For 14 crystals of space group Fm-3m, the volume per atom and density were calculated with RPBE using VASP. The results are collected in the following table. The mean atomic mass is obtained from the composition and does not depend on the calculations.

```
crystal    volume per atom (Å³)  density (g/cm³)  mean atomic mass (u)
Li3Ge                      15.6             2.49                    23
SrMgTi2O6                  12.1             4.17                    30
SrCaTi2O6                  12.3             4.30                    32
BaSrTi2O6                  13.0             5.32                    42
LaYTi2O6                   12.4             5.62                    42
BaSrZr2O6                  15.2             5.50                    50
Ba2YNbO6                   15.9             5.76                    55
Ba2TaAlO6                  13.4             7.18                    58
BaSrHf2O6                  14.8             7.60                    68
Cs2TaVS6                   23.8             4.82                    69
Cu6PdPt                    13.3            10.63                    85
Sr2CuWSe6                  26.2             5.69                    90
NbW7C8                     10.7            14.30                    92
W3Mo                       16.1            16.71                   162
```

Crystals with a higher density tend to have a higher mean atomic mass as well, although the relation is not strict. One departure from the trend concerns LaYTi2O6 and Cs2TaVS6. With a density of 5.62 g/cm³, LaYTi2O6 lies above Cs2TaVS6 at 4.82 g/cm³, but its mean atomic mass, 42 u, is lower than that of Cs2TaVS6, 69 u. The lower density of Cs2TaVS6 compared with LaYTi2O6, despite its heavier atoms, follows from its volume per atom of 23.8 Å³, which exceeds the 12.4 Å³ of LaYTi2O6. The comparison of BaSrHf2O6 with Sr2CuWSe6 gives a further counterexample. Here BaSrHf2O6 has the higher density (7.60 g/cm³ versus 5.69 g/cm³), and its mean atomic mass, at 68 u, is nevertheless lower than the value of 90 u for Sr2CuWSe6. Density is the mean atomic mass divided by the volume per atom. The volume per atom of Sr2CuWSe6 is 26.2 Å³, against 14.8 Å³ for BaSrHf2O6, and this difference outweighs the greater atomic mass of Sr2CuWSe6. Averaged over the 3 crystals that contain tungsten, the density is 12.23 g/cm³. For the others, the average is 5.76 g/cm³. The sequence BaSrTi2O6 5.32 g/cm³, BaSrZr2O6 5.50 g/cm³, BaSrHf2O6 7.60 g/cm³ replaces one element by the next heavier member of its group, and the density increases at every step. These results do not demonstrate that all of the crystals can be made, and some exist only as hypothetical structures.